## Computed values of elastic constant C33, elastic constant C11 and volume per atom for crystals of space group I-42m

The table lists the elastic constant C33, elastic constant C11 and volume per atom of 17 crystals of space group I-42m, all calculated with PET-MAD-S 1.6 in UPET 0.3.1.

```
crystal,C33 (GPa),C11 (GPa),volume per atom (Å³)
Cu2HgSbS4,82.1,78.84,21.9
Si7Pb,118.8,119.92,22.2
Be2InCuS4,126.5,115.76,17.5
Cu2AgAsSe4,70.4,76.83,22.8
HfBeAg2S4,82.4,80.62,21.2
ScZn2CuS4,98.3,89.76,20.2
In4GeSb2Se,64.8,60.26,32.2
Ga4GeSb2Se,81.4,78.00,26.4
Na2SrSnS4,53.9,64.89,25.4
TiAg4S4,45.9,80.73,22.1
Na2CdSiS4,66.2,52.62,24.2
AlGaBi2Sb4,70.6,36.79,35.7
CdAg2SiS4,78.6,73.26,22.3
Be2AlCuS4,135.8,126.59,16.4
AlCd2AgSe4,61.3,65.88,26.6
TiZnCu2S4,98.2,100.00,18.8
Al4GeSb2Se,87.6,81.38,26.5
```

In most cases, a larger volume per atom went with a lower elastic constant C11. Al4GeSb2Se and CdAg2SiS4 went against this. With a volume per atom of 26.5 Å³, Al4GeSb2Se exceeded CdAg2SiS4, at 22.3 Å³, yet the elastic constant C11 of Al4GeSb2Se was 81.38 GPa and thus higher than the 73.26 GPa of CdAg2SiS4. The volume per atom showed no steady trend down the group in the series Al4GeSb2Se 26.5 Å³, Ga4GeSb2Se 26.4 Å³, In4GeSb2Se 32.2 Å³. The volume per atom of Cu2HgSbS4, 21.9 Å³, was close to that of Si7Pb, 22.2 Å³. Their elastic constants C11 differed clearly, however: 78.84 GPa against 119.92 GPa. The volume per atom ranged from 16.4 Å³ for Be2AlCuS4 to 35.7 Å³ for AlGaBi2Sb4.